Here we collect 6 crystals of space group P-43m. For each one the table gives the net spin moment per atom, Poisson's ratio, longitudinal speed of sound and transverse speed of sound, calculated with PBEsol using VASP 6.6.1.

| crystal | net moment per atom (μB) | Poisson's ratio | longitudinal speed of sound (km/s) | transverse speed of sound (km/s) |
|---|---|---|---|---|
| MgMn3Te4 | 1.88 | 0.38 | 3.49 | 1.508 |
| Mn3BeSe4 | 1.87 | 0.37 | 4.30 | 1.943 |
| Mn4Se3S | 2.40 | 0.34 | 3.55 | 1.755 |
| MnBe3Se4 | 0.62 | 0.30 | 5.12 | 2.732 |
| Rb4MoS4 | 0.22 | 0.29 | 2.93 | 1.600 |
| Mg4VN4 | 0.11 | 0.25 | 8.74 | 5.022 |

If you compare pairs of crystals, the one with the higher Poisson's ratio mostly also has the larger net spin moment per atom. Not every pair follows this. For MgMn3Te4 the Poisson's ratio is 0.38 and the net spin moment per atom is 1.88 μB. For Mn4Se3S they are 0.34 and 2.40 μB. So the higher Poisson's ratio here comes with the smaller net spin moment per atom. Taking only the 3 crystals that contain selenium, the mean net spin moment per atom comes to 1.63 μB. The rest of the table gives 0.74 μB. Among these crystals, Mn4Se3S has the largest net spin moment per atom (2.40 μB) and Mg4VN4 the smallest (0.11 μB).